Below are 10 crystals of space group I4mm that contain germanium. Their density and mean nearest-neighbour distance come from calculations with PBE in SIESTA. We did not calculate the mean atomic mass. It comes directly from the formula of each crystal.

| crystal | density (g/cm³) | mean nearest-neighbour distance (Å) | mean atomic mass (u) |
|---|---|---|---|
| WGeO5 | 4.75 | 1.8364 | 48 |
| BaNi2SiGe | 5.87 | 2.5499 | 71 |
| BaInNi2Ge | 6.68 | 2.6312 | 88 |
| BaNi2GeSn | 6.75 | 2.6375 | 89 |
| BaNi2GePb | 7.77 | 2.6491 | 107 |
| TiW2Si5Ge | 8.16 | 2.6467 | 70 |
| NbW2Si5Ge | 8.65 | 2.6445 | 75 |
| W2MoSi5Ge | 8.90 | 2.6230 | 75 |
| TaSiGe | 9.95 | 2.7361 | 94 |
| WSiGe | 10.72 | 2.6578 | 95 |

The mean nearest-neighbour distance is largest for TaSiGe, at 2.7361 Å. It is smallest for WGeO5, at 1.8364 Å. There is a trend in the table. Crystals with a larger mean nearest-neighbour distance tend to have a higher density.

An exception is BaNi2GePb. Its mean nearest-neighbour distance is larger than that of W2MoSi5Ge, at 2.6491 Å against 2.6230 Å. Its density is lower, though, at 7.77 g/cm³ against 8.90 g/cm³. For mean nearest-neighbour distance, BaNi2GePb and WSiGe are almost equal (2.6491 Å and 2.6578 Å). For density, they are clearly apart (7.77 g/cm³ and 10.72 g/cm³).